### Summary of maximum atomic spin moments for crystals of four elements

Below are 6 crystals of four elements. Their maximum atomic spin moments were calculated using PBEsol as implemented in CP2K. Before the calculations, the structures were relaxed using rev-vdW-DF2. Note on the columns: the mean atomic mass is taken from the formula, not calculated.

```
crystal    structure  max. spin moment of an atom (μB)  mean atomic mass (u)
FePdAsCl        Pmm2                             3.104                    68
NbVTe2Se2      P-6m2                             1.237                    93
MnFeAsCl        Pmm2                             2.786                    55
ZrPtMoSe6         R3                             0.000                    95
TiPtMoSe6         R3                             1.636                    90
VW3Se3S5        P3m1                             0.848                    83
```

The maximum atomic spin moment ranges from 0.000 μB for ZrPtMoSe6 to 3.104 μB for FePdAsCl. In most cases a crystal with a higher mean atomic mass has a smaller maximum atomic spin moment. Not every pair fits. FePdAsCl has a mean atomic mass of 68 u and MnFeAsCl one of 55 u, yet the maximum atomic spin moment of FePdAsCl (3.104 μB) is larger than that of MnFeAsCl (2.786 μB). Some of these crystals exist only on paper, and calculations of this sort do not show which of them can be made.